**Computed formation energy and net spin moment per atom for a set of crystals of space group Amm2**

This section collects the formation energy and net spin moment per atom of 8 crystals of space group Amm2. Every value was obtained from PBE calculations carried out in GPAW.

| crystal | formation energy (eV/atom) | net moment per atom (μB) |
|---|---|---|
| MnCu7Bi4 | 0.1216 | 0.28 |
| MnCu7Sb4 | 0.0204 | 0.27 |
| MnCu7As4 | 0.0007 | 0.27 |
| Fe3Ni2IrB6 | −0.2709 | 0.22 |
| Fe5CoB6 | −0.3515 | 0.51 |
| Cd3CoSe3S | −0.4234 | 0.38 |
| Al5CoNi2PtRu | −0.7050 | 0.11 |
| BaCaRu2O6 | −1.7023 | 0.38 |

The net spin moment per atom and the formation energy do not appear to be related in any consistent way for these crystals. The net spin moment per atom ranges from 0.11 μB for Al5CoNi2PtRu to 0.51 μB for Fe5CoB6.